**Mean nearest-neighbour distance and electron affinity of films with (11-20) faces**

For 6 films with (11-20) faces, mean nearest-neighbour distance and electron affinity were calculated with PBE using VASP 6.6.1 and are tabulated below.

| crystal | crystal structure | film | mean nearest-neighbour distance (Å) | electron affinity (eV) |
|---|---|---|---|---|
| ZnCd3HgTe5(11-20) | R3m | 4.6 Å | 2.735 | 3.55 |
| SrCd2Sb2(11-20) | P-3m1 | 9.6 Å | 2.974 | 3.35 |
| Cd2TeS(11-20) | – | 8 Å, Te at the surface | 2.607 | 3.86 |
| AlInBAs3(11-20) | P3m1 | 3.9 Å | 2.261 | 3.95 |
| Cd5Se4S(11-20) | R3m | 8.7 Å | 2.597 | 4.38 |
| Al2GaInN4(11-20) | P3m1 | 6.5 Å | 1.887 | 4.17 |

The electron affinity ranges from 3.35 eV for SrCd2Sb2(11-20) to 4.38 eV for Cd5Se4S(11-20). Where the mean nearest-neighbour distance is larger, the electron affinity is mostly smaller. Cd5Se4S(11-20) is an exception: its mean nearest-neighbour distance is larger than that of AlInBAs3(11-20) (2.597 Å against 2.261 Å), yet its electron affinity is larger (4.38 eV against 3.95 eV).